For this exercise we computed the formation energy and density of states near the Fermi level of 15 crystals of three elements with PBEsol, using VASP 6.6.1, and collected the results in the following table. The mean atomic mass in the table is not a result of the calculations, since it follows directly from the chemical formula.

| crystal | formation energy (eV/atom) | DOS within 0.2 eV of the Fermi level (states/eV per atom) | mean atomic mass (u) |
|---|---|---|---|
| HgPtSn (half-Heusler) | -0.2651 | 0.46 | 171.46 |
| ScTiIr4 (F-43m) | -0.5339 | 0.81 | 143.62 |
| In2AuPd (P3m1) | -0.1019 | 0.40 | 133.26 |
| Hg2AsCl (R3m) | -0.1447 | 0.16 | 127.89 |
| V2AgSb3 (P-4m2) | 0.0345 | 0.57 | 95.84 |
| Ni3Sn2Te2 (R-3m) | -0.1582 | 0.68 | 95.53 |
| W3Si4Ge2 (Fmm2) | -0.2849 | 0.13 | 89.90 |
| W3MoC4 (Imm2) | -0.2326 | 0.16 | 86.94 |
| NbMo3As4 (Pm) | -0.3805 | 0.59 | 85.06 |
| SrAuO2 (P4/mmm) | -1.5063 | 0.12 | 79.15 |
| Al2CuAu (P2_1/m) | -0.2682 | 0.23 | 78.62 |
| Hf3SiN4 (Pm-3m) | -1.3763 | 0.29 | 77.45 |
| Be2PbS3 (P-3m1) | -0.4679 | 0.12 | 53.57 |
| NbAl2Co (I-4m2) | -0.2307 | 0.77 | 51.45 |
| Zr2NbO6 (I4/mmm) | -3.1559 | 0.51 | 41.26 |

W3MoC4 and NbAl2Co have nearly equal formation energies, -0.2326 eV/atom and -0.2307 eV/atom, yet quite different densities of states near the Fermi level, 0.16 states/eV per atom and 0.77 states/eV per atom. For this set of crystals, the density of states near the Fermi level neither rises nor falls in any recognisable way with the formation energy. For the 3 crystals in the table that contain niobium, the density of states near the Fermi level averages 0.62 states/eV per atom. The other crystals have a mean density of states near the Fermi level of 0.34 states/eV per atom.